**Crystals that contain zinc and their calculated band gap, volume per atom and density of states near the Fermi level**

The band gap, volume per atom and density of states near the Fermi level of 13 crystals that contain zinc were calculated with PBE, using Quantum ESPRESSO 7.5, and are collected in the table. With PBE, calculated volumes generally exceed measured values slightly, which makes the densities slightly too low.

| crystal | band gap (eV) | volume per atom (Å³) | DOS within 0.2 eV of the Fermi level (states/eV per atom) |
|---|---|---|---|
| ZnCdO2 (P-6m2) | 0.00 | 14.094 | 0.0 |
| Zn2TeSe (P-6m2) | 0.00 | 21.880 | 0.2 |
| Li3Zn2 (R-3m) | 0.00 | 15.137 | 0.4 |
| ZnRu3N (Pm-3m) | 0.00 | 12.850 | 1.0 |
| ZnCoTeO (R3m) | 0.00 | 16.912 | 0.5 |
| ZnNiRuSn (P4mm) | 0.00 | 14.699 | 0.4 |
| Zn2NiPd (P4/mmm) | 0.00 | 13.226 | 0.4 |
| ZnMo3N (Pm-3m) | 0.00 | 13.787 | 0.7 |
| ZrZnP (P-62m) | 0.00 | 16.228 | 0.6 |
| NbZn3 (Cu3Au type) | 0.00 | 15.198 | 0.4 |
| Zn2CuAu (Heusler) | 0.00 | 14.640 | 0.2 |
| ZnGeN2 (P-6m2) | 0.00 | 11.507 | 0.2 |
| Mg2ZnAg3 (R-3m) | 0.00 | 18.783 | 0.4 |

Sorting the crystals by density of states near the Fermi level does not produce any clear ordering in volume per atom. The 3 crystals that contain nitrogen have a mean volume per atom of 12.715 Å³, the others one of 16.080 Å³. The volume per atom of Zn2TeSe, 21.880 Å³, is the largest volume per atom in the set. At the other end lies ZnGeN2, with 11.507 Å³.